Table lists 13 crystals of space group P4/mmm that contain selenium with mean nearest-neighbour distance, formation energy and density of states near the Fermi level, calculated with PBEsol in GPAW. Mean atomic mass: taken from the formula, not computed.

```
crystal     mean nearest-neighbour distance (Å)  formation energy (eV/atom)  DOS within 0.2 eV of the Fermi level (states/eV per atom)  mean atomic mass (u)
TiCdSeO2                                 2.2137                       −1.65                                                       0.16                    54
Zn4Se3S                                  2.5524                       −0.44                                                       0.30                    66
CuGe3TeSe3                               2.7210                       −0.12                                                       0.45                    81
PtGe3TeSe3                               2.7223                       −0.15                                                       0.31                    97
ZnSnSeS                                  2.7325                       −0.39                                                       0.23                    74
ZrTiSe4                                  2.7454                       −0.88                                                       0.74                    76
Mg2CdSnSe4                               2.7657                       −0.81                                                       0.11                    74
ZnPbSeS                                  2.7889                       −0.35                                                       0.22                    96
SbSe3                                    2.8128                        0.10                                                       0.55                    90
CdPbSeS                                  2.8651                       −0.47                                                       0.15                   108
MgCdTeSe                                 2.8687                       −0.66                                                       0.15                    86
HgPbSeS                                  2.8722                       −0.32                                                       0.26                   130
Cd4Te3Se                                 2.8843                       −0.29                                                       0.41                   114
```

In most rows a higher mean atomic mass goes with a larger mean nearest-neighbour distance. PtGe3TeSe3 vs Mg2CdSnSe4: the mean atomic mass of PtGe3TeSe3 is higher (97 u vs 74 u), its mean nearest-neighbour distance smaller (2.7223 Å vs 2.7657 Å). Contrary to the trend.